Density of states near the Fermi level, maximum atomic spin moment and degree of spin polarisation near the Fermi level results for crystals of space group Fm-3m

Calculations with LDA in VASP were carried out for 9 crystals of space group Fm-3m. The table lists the resulting density of states near the Fermi level, maximum atomic spin moment and degree of spin polarisation near the Fermi level.

| crystal | DOS within 0.2 eV of the Fermi level (states/eV per atom) | max. spin moment of an atom (μB) | degree of spin polarisation (%) |
|---|---|---|---|
| Sr2HfFeO6 | 0.33 | 1.616 | 100 |
| Cs2TlNiF6 | 0.23 | 0.883 | 100 |
| K2MoCl6 | 0.47 | 1.530 | 99 |
| Sr2MnWO6 | 0.27 | 1.230 | 99 |
| Sr2CuWO6 | 0.22 | 0.618 | 57 |
| Ba2ScRuO6 | 0.50 | 1.155 | 25 |
| Sr2ScRuO6 | 0.51 | 0.875 | 11 |
| Ca2ScRuO6 | 0.51 | 0.718 | 5 |
| Ti3Al | 1.63 | 0.438 | 4 |

A larger maximum atomic spin moment mostly went together with a higher degree of spin polarisation near the Fermi level. Against the tendency, K2MoCl6 shows a larger maximum atomic spin moment than Cs2TlNiF6 (1.530 μB vs. 0.883 μB), while its degree of spin polarisation near the Fermi level is lower (99 % vs. 100 %). Another departure from the tendency was recorded for Sr2ScRuO6 against Sr2CuWO6. Although Sr2ScRuO6 had the larger maximum atomic spin moment of the two (0.875 μB versus 0.618 μB), its degree of spin polarisation near the Fermi level was lower than that of Sr2CuWO6 (11 % versus 57 %). The upper end of the maximum atomic spin moment range was 1.616 μB, for Sr2HfFeO6. The lower end was 0.438 μB, for Ti3Al.